We calculated the maximum gap near the Fermi level, substitution energy and maximum atomic spin moment of 12 point defects in crystals that contain lanthanum with PBEsol, using VASP, and collected the results in the table.

```
crystal     crystal structure                      defect  max. gap near the Fermi level (eV)  substitution energy (eV)  max. spin moment of an atom (μB)
LaNbO4                   C2/c  Sr-doped, cell of 24 atoms                                 4.2                       4.2                              0.06
La5YO9                     Cm   P-doped, cell of 30 atoms                                 2.3                       6.2                              0.29
NaLaScNbO6               C2/m  Ba-doped, cell of 40 atoms                                 3.1                       3.9                              0.15
LaSc2RuO6                  R3  Al-doped, cell of 40 atoms                                 1.4                      −6.0                              0.78
LaCuSeO                P4/nmm  Ti-doped, cell of 32 atoms                                 0.5                       2.7                              0.67
LaTaO4                 P2_1/c  Mo-doped, cell of 24 atoms                                 2.2                       3.8                              0.71
LaYNb2O8                   C2  Mo-doped, cell of 24 atoms                                 2.6                       3.3                              0.73
NaLaZr2O6                Imm2   N-doped, cell of 30 atoms                                 2.4                       5.4                              0.51
LaAlO3                 I4/mcm  Pb-doped, cell of 40 atoms                                 2.5                       9.7                              0.31
LaFeSb2O6                  R3  Sn-doped, cell of 30 atoms                                 0.3                       0.3                              3.88
La2O3                   P-3m1  Ce-doped, cell of 30 atoms                                 3.5                       0.6                              0.85
LaCrO3                   R-3c  Ti-doped, cell of 40 atoms                                 0.9                      −2.2                              2.57
```

Compare the maximum atomic spin moment and substitution energy columns: a larger maximum atomic spin moment tends to go with a lower substitution energy. An exception is Pb-doped LaAlO3: its maximum atomic spin moment is larger than that of Sr-doped LaNbO4 (0.31 μB against 0.06 μB), yet its substitution energy is higher (9.7 eV against 4.2 eV). Among these crystals, Al-doped LaSc2RuO6 has the lowest substitution energy (−6.0 eV) and Pb-doped LaAlO3 the highest (9.7 eV).